For 9 point defects in crystals that contain tin, distance to the site's neighbours and substitution energy were calculated with VASP 6.6.1 at the r2SCAN+D3(BJ) level, and the results are collected below.

| crystal | crystal structure | defect | mean distance to neighbours (Å) | substitution energy (eV) |
|---|---|---|---|---|
| SnS2 | CdI2 type | Te-doped, cell of 27 atoms | 2.85 | 0.95 |
| Sn3Se4S2 | P-3m1 | I-doped, cell of 36 atoms | 3.04 | 0.11 |
| PtSnS4 | P-3m1 | As-doped, cell of 24 atoms | 2.45 | 1.01 |
| ZrSnTe4 | P-3m1 | In-doped, cell of 24 atoms | 2.94 | -0.17 |
| ZnSnTe2 | R3m | Cu-doped, cell of 28 atoms | 2.51 | 0.94 |
| SnO | P4/nmm | Sb-doped, cell of 32 atoms | 2.10 | 1.20 |
| WSnSeS3 | P3m1 | P-doped, cell of 24 atoms | 2.44 | 1.21 |
| GeSnSe3S | P3m1 | P-doped, cell of 24 atoms | 2.43 | 1.65 |
| Sn2SeS3 | P3m1 | Te-doped, cell of 36 atoms | 2.87 | 0.86 |

As a rule, a higher substitution energy goes along with a smaller distance to the site's neighbours in this table. The trend does not hold for Te-doped SnS2 and Cu-doped ZnSnTe2. Although Te-doped SnS2 has the higher substitution energy (0.95 eV against 0.94 eV), its distance to the site's neighbours is larger: 2.85 Å against 2.51 Å. Among these crystals, P-doped GeSnSe3S has the highest substitution energy (1.65 eV) and In-doped ZrSnTe4 the lowest (-0.17 eV). Each defect is neutral, and its energy is for atoms exchanged with the pure elements.